Calculations with PBE, carried out in the unnamed plane-wave code, yielded the change in volume per atom, maximum gap near the Fermi level, distance to the site's neighbours and substitution energy of the 8 point defects in crystals that contain oxygen shown in the table.

| crystal | crystal structure | defect | change in volume (%) | max. gap near the Fermi level (eV) | mean distance to neighbours (Å) | substitution energy (eV) |
|---|---|---|---|---|---|---|
| MgHfSi2O7 | C2 | Al-doped, cell of 44 atoms | -1.6 | 4.605 | 1.99 | 2.93 |
| HfGeO4 | I4_1/a | Zr-doped, cell of 24 atoms | 0.3 | 3.988 | 2.22 | 0.12 |
| ZrHf3O8 | P2/m | F-doped, cell of 24 atoms | 1.4 | 3.322 | 2.29 | 1.16 |
| Hf2TiSnO8 | P2 | H-doped, cell of 48 atoms | 0.5 | 3.169 | 2.18 | 4.51 |
| Ta2O5 | Cmmm | Cl-doped, cell of 28 atoms | 3.1 | 2.429 | 2.48 | 3.47 |
| BaSrTi2O6 | P4mm | Zr-doped, cell of 30 atoms | 2.2 | 1.901 | 2.09 | -0.62 |
| BiPO5 | Cc | Ge-doped, cell of 42 atoms | -1.4 | 1.766 | 2.33 | 1.50 |
| AlGa3O6 | Cm | Pb-doped, cell of 30 atoms | 5.1 | 1.139 | 2.17 | 4.14 |

Among the crystals listed, H-doped Hf2TiSnO8 has the highest substitution energy, at 4.51 eV, and Zr-doped BaSrTi2O6 the lowest, at -0.62 eV. The change in volume per atom shows no clear dependence on the substitution energy among these crystals.

Neutral defects are assumed throughout, and their energies are referred to the pure elements, with which atoms are exchanged.